**Computed surface energy, work function and density of states near the Fermi level for films with (110) faces**

For each of 10 films with (110) faces, the table gives the surface energy, work function and density of states near the Fermi level, computed with PBEsol using the VASP 6.6.1 code.

| crystal | crystal structure | film | surface energy (J/m²) | work function (eV) | DOS within 0.2 eV of the Fermi level (states/eV per atom) |
|---|---|---|---|---|---|
| Rh(110) | fcc | 5.3 Å | 3.0 | 4.838 | 2.32 |
| FeW3(110) | Fm-3m | 4.4 Å | 3.1 | 4.745 | 1.18 |
| AlCoAg(110) | I4mm | 8.2 Å | 1.8 | 4.694 | 0.82 |
| TiGaNiRu(110) | P4mm | 6.5 Å | 1.9 | 4.678 | 0.50 |
| Ru(110) | fcc | 6.7 Å | 3.3 | 4.477 | 1.17 |
| InAgAu(110) | half-Heusler | 9.0 Å | 0.8 | 4.447 | 0.44 |
| ZrAlCu2(110) | Heusler | 8.7 Å | 1.9 | 4.384 | 0.49 |
| TaNbP2(110) | Pmm2 | 3.5 Å | 2.5 | 4.333 | 0.83 |
| Hf2Au(110) | I4/mmm | 11.3 Å | 2.1 | 3.925 | 1.10 |
| Ti(110) | fcc | 12.9 Å | 2.1 | 3.389 | 1.63 |

Rh(110) has the highest density of states near the Fermi level in the table, 2.32 states/eV per atom, and InAgAu(110) the lowest density of states near the Fermi level, 0.44 states/eV per atom. On the whole, crystals with a higher density of states near the Fermi level also have a higher surface energy, though the rule is not strict. The comparison of Rh(110) with Ru(110) goes against the trend. With 2.32 states/eV per atom to 1.17 states/eV per atom, Rh(110) has the higher density of states near the Fermi level, but with 3.0 J/m² to 3.3 J/m², its surface energy is the lower of the two.